For 9 crystals of two elements, the density and volume per atom were computed with PBEsol+SOC in VASP, and the results appear in the table. Unlike the other columns, the mean atomic mass required no calculation beyond the formula.

```
crystal	structure	mean atomic mass (u)	density (g/cm³)	volume per atom (Å³)
MoS2	R3m	53	4.95	17.91
ScGa3	Cu3Au type	64	6.37	16.56
ZrS2	P-6m2	52	4.76	18.07
WC	rock salt	98	15.77	10.31
CdS	rock salt	72	6.07	19.77
AgI	wurtzite	117	5.81	33.54
SrTe	rock salt	108	4.94	36.19
TiPt3	Cu3Au type	158	17.76	14.80
TiOs	CsCl type	119	13.74	14.39
```

Among these crystals, SrTe had the largest volume per atom, at 36.19 Å³, and WC the smallest, at 10.31 Å³. The volume per atom and the density tended to move in opposite directions in this table.

One exception was CdS compared with MoS2. Its volume per atom was larger, at 19.77 Å³ versus 17.91 Å³, but its density, at 6.07 g/cm³, was higher than the 4.95 g/cm³ of MoS2. CdS was denser than MoS2 even though its atoms took up more room. The reason was mass: its atoms averaged 72 u, against 53 u for MoS2. Since density is the mean atomic mass divided by the volume per atom, the heavier atoms more than made up for the extra space.